Minimum optical phonon frequency and Debye temperature for a set of crystals that contain gold

The minimum optical phonon frequency and Debye temperature of 13 crystals that contain gold are listed below. They were computed with LAMMPS 22 Jul 2025, using EAM.

```
crystal             min. optical phonon at Γ (cm⁻¹)  elastic Debye temperature (K)
Ag6Au7 (R-3m)                                 24.90                         162.63
Ag4Au (R-3m)                                  35.97                         208.90
Ni3Au (R-3m)                                  55.09                         262.35
AuPt7 (Fm-3m)                                 61.45                         213.66
AgAu3Pd2 (C2/m)                               67.03                         202.25
Cu4AuPd3 (Pmm2)                               70.24                         248.11
Fe2Ni2AuPt3 (Pmm2)                            76.94                         256.42
AuPt3 (Cu3Au type)                            85.78                         203.88
Ni3Au (Pmmm)                                  90.09                         265.45
Ni7Au (Fm-3m)                                 92.68                         372.31
FeAuPt2 (P4/mmm)                              94.61                         258.86
FeCoAuPd (Pmmm)                              108.36                         284.00
Ni3Au (Cu3Au type)                           132.62                         288.16
```

The minimum optical phonon frequency ranges from 24.90 cm⁻¹ for Ag6Au7 to 132.62 cm⁻¹ for Ni3Au (Cu3Au type). The table shows a link between the two properties. A higher Debye temperature mostly comes with a higher minimum optical phonon frequency. Ni3Au (R-3m) does not fit the pattern when set beside AuPt3. Its Debye temperature is higher (262.35 K against 203.88 K). Its minimum optical phonon frequency is lower (55.09 cm⁻¹ against 85.78 cm⁻¹). Among the crystals, 3 contain silver. Their mean minimum optical phonon frequency is 42.63 cm⁻¹, against 86.79 cm⁻¹ for the rest.